This table holds elastic constant C12, mean nearest-neighbour distance and elastic constant C13 of 13 crystals of three elements. None of it is measured. I calculated everything with MACE-MPA-0 in MACE 0.3.16.

```
crystal,structure,C12 (GPa),mean nearest-neighbour distance (Å),C13 (GPa)
GaIn4N5,R-3m,133,2.294,100
MgZn4O5,I-4m2,68,2.000,112
Al3CoRh,P3m1,93,2.479,90
W2Mo3N5,P-6m2,338,2.171,248
W2GeC,P6_3/mmc,152,2.267,189
ZnHg4S5,R3m,37,2.522,35
Hf2W3N5,I4/mmm,321,2.169,179
CaZn10Cd,P6/mmm,43,2.699,39
NbMoN2,P321,341,2.038,234
Si4GeSn,P3m1,49,2.426,48
Ni4SiGe3,R3,125,2.408,109
Sr3Rh2O7,I4/mmm,81,2.146,86
BaAu4As2,R-3m,58,2.787,34
```

The elastic constant C12 is highest for NbMoN2, with 341 GPa, and lowest for ZnHg4S5, with 37 GPa. Crystals with a higher elastic constant C13 mostly have a higher elastic constant C12 too. Compare MgZn4O5 and GaIn4N5. The elastic constant C13 of MgZn4O5 is higher (112 GPa against 100 GPa), but its elastic constant C12, 68 GPa, is lower than that of GaIn4N5, 133 GPa. The 4 crystals that contain nitrogen have a mean elastic constant C12 of 283 GPa. The others average 78 GPa.